**Calculated values of work function, surface energy and density of states near the Fermi level for a set of films with (11-20) faces**

For this table we calculated the work function, surface energy and density of states near the Fermi level of 9 films with (11-20) faces, using WC as implemented in SIESTA 5.4.2.

| crystal | crystal structure | film | work function (eV) | surface energy (J/m²) | DOS within 0.2 eV of the Fermi level (states/eV per atom) |
|---|---|---|---|---|---|
| MgGeSb2(11-20) | P3m1 | 6.6 Å | 4.748 | 0.34 | 0.8 |
| Si3C(11-20) | R3m | 6.6 Å | 4.708 | 1.18 | 0.3 |
| Si2GeC(11-20) | P3m1 | 3.4 Å | 4.460 | 0.58 | 0.1 |
| NiRu(11-20) | R-3m | 6.6 Å | 4.335 | 3.10 | 1.7 |
| Al2NiAg(11-20) | R-3m | 7.0 Å | 4.262 | 1.55 | 0.6 |
| CuBi(11-20) | NiAs type | 8.8 Å | 4.171 | 0.82 | 0.4 |
| MnBi(11-20) | NiAs type | 8.4 Å | 4.118 | 0.98 | 0.5 |
| Bi(11-20) | R-3m | 13.7 Å | 3.947 | 0.52 | 0.3 |
| LuScBiSb(11-20) | R3m | 6.4 Å | 3.880 | 1.24 | 0.5 |

If you compare work function with surface energy row by row, no consistent trend shows up. If you sort by work function, MgGeSb2(11-20) comes out on top with 4.748 eV, while LuScBiSb(11-20) sits at the bottom with 3.880 eV. Of the crystals in the table, 4 contain bismuth. Their mean work function is 4.029 eV, while the rest average 4.503 eV.